# Band gap and electron affinity of films that contain gallium

The table below holds calculated values of band gap and electron affinity for 10 films that contain gallium. All of them come from RPBE runs in GPAW 26.7.0. We take the crystal structures from an earlier relaxation with PBEsol.

```
crystal              crystal structure                    film  band gap (eV)  electron affinity (eV)
GaAlN2(11-20)                     P3m1                   9.4 Å           2.45                    3.24
GaN(10-10)                    wurtzite                  11.0 Å           1.75                    3.80
GaAlP2(11-20)                      R3m                   7.7 Å           1.37                    4.17
Sc2GaN3(10-10)                   P-3m1                  10.8 Å           1.13                    3.02
GaBP2(11-20)                      P3m1                   7.0 Å           1.03                    3.96
AlGa3As2P2(010)                     Cm                   9.8 Å           0.93                    4.13
Al2Ga4BiSbP4(11-20)                  –  8 Å, Bi at the surface           0.91                    3.83
Ga2Te3(11-20)                     R-3m                   8.1 Å           0.83                    3.99
GaIn2P3(100)                     I-4m2                   6.1 Å           0.47                    4.62
GaInAsN(11-20)                    P3m1                   7.2 Å           0.31                    4.22
```

In most pairs of crystals, the one with the larger band gap has the smaller electron affinity. GaAlP2(11-20) and Al2Ga4BiSbP4(11-20) go against this tendency: GaAlP2(11-20) has the larger band gap (1.37 eV against 0.91 eV), yet its electron affinity is larger (4.17 eV against 3.83 eV).